For 18 crystals of space group I-4, the minimum direct gap and effective hole mass given below were calculated with r2SCAN using the unnamed code.

| crystal | minimum direct gap (eV) | hole mass (mₑ) |
|---|---|---|
| ZnCu2GeSe4 | 0.3 | 0.2 |
| ZnAg2GeTe4 | 0.4 | 0.1 |
| GaInHgTe4 | 1.0 | 0.2 |
| CaCdSn2P4 | 1.1 | 0.3 |
| LiIn2CuS4 | 1.1 | 0.6 |
| Cu2GePbS4 | 1.2 | 0.8 |
| CdCuAgSiS4 | 1.3 | 0.6 |
| AlGaAg2Se4 | 1.3 | 0.4 |
| BeCd4Se5 | 1.5 | 0.3 |
| InAg2BS4 | 1.7 | 0.8 |
| AlCu2BSe4 | 1.8 | 0.5 |
| GaAg2BS4 | 2.3 | 0.8 |
| Al5AsP4 | 2.3 | 0.3 |
| LiAl2AgSe4 | 2.7 | 1.4 |
| AlAg2BS4 | 2.7 | 0.9 |
| Mg2SiSnN4 | 3.0 | 1.1 |
| CaAlGaSe4 | 3.1 | 0.9 |
| AlAgSiS4 | 3.5 | 1.5 |

AlAgSiS4 has the largest minimum direct gap in the table, 3.5 eV, and ZnCu2GeSe4 the smallest, 0.3 eV. Crystals with a larger minimum direct gap mostly have a larger effective hole mass as well.

Al5AsP4 and Cu2GePbS4 go against this tendency: Al5AsP4 has the larger minimum direct gap (2.3 eV against 1.2 eV), yet its effective hole mass, 0.3 mₑ, is smaller than that of Cu2GePbS4, 0.8 mₑ. A second case of this kind involves BeCd4Se5 and LiIn2CuS4. Here BeCd4Se5 has the larger minimum direct gap (1.5 eV versus 1.1 eV), and still the effective hole mass of BeCd4Se5, 0.3 mₑ, is smaller than that of LiIn2CuS4, 0.6 mₑ.